# Band gap and electronic permittivity: results for crystals that contain oxygen

For 14 crystals that contain oxygen, we calculated band gap and electronic permittivity with r2SCAN+D3(BJ) in the unnamed code. The results are in the table.

```
crystal                    band gap (eV)  electronic relative permittivity
YAl3O6 (R3)                         5.94                              3.48
HfGeO4 (P6_3mc)                     5.20                              2.21
TiGeO4 (P6_3mc)                     4.87                              2.51
ThGeO4 (I4_1/amd)                   4.73                              3.72
Zr3HfO8 (P-42m)                     4.72                              5.00
Ca3NbVO8 (Cm)                       3.97                              3.57
PaYO4 (I4_1/amd)                    3.25                              5.01
Ba2GeO4 (I4/mmm)                    3.20                              4.15
GeO2 (Pbcn)                         2.91                              4.08
BaO (NiAs type)                     2.91                              4.20
MgTiO3 (cubic perovskite)           2.52                              5.54
KNbO3 (Amm2)                        2.44                              4.98
BaBiAsO6 (P312)                     2.26                              3.81
Al2GaAg3O6 (C2/m)                   1.68                              5.40
```

In electronic permittivity, HfGeO4 sits at the bottom with 2.21. MgTiO3 sits at the top with 5.54. Where the band gap is larger, the electronic permittivity is usually lower. The trend fails for PaYO4 and BaBiAsO6. PaYO4 has the larger band gap of the two, 3.25 eV against 2.26 eV. Still, its electronic permittivity is higher, at 5.01 against 3.81. Of the crystals, 5 contain germanium. Their mean electronic permittivity is 3.33, against 4.55 for the others.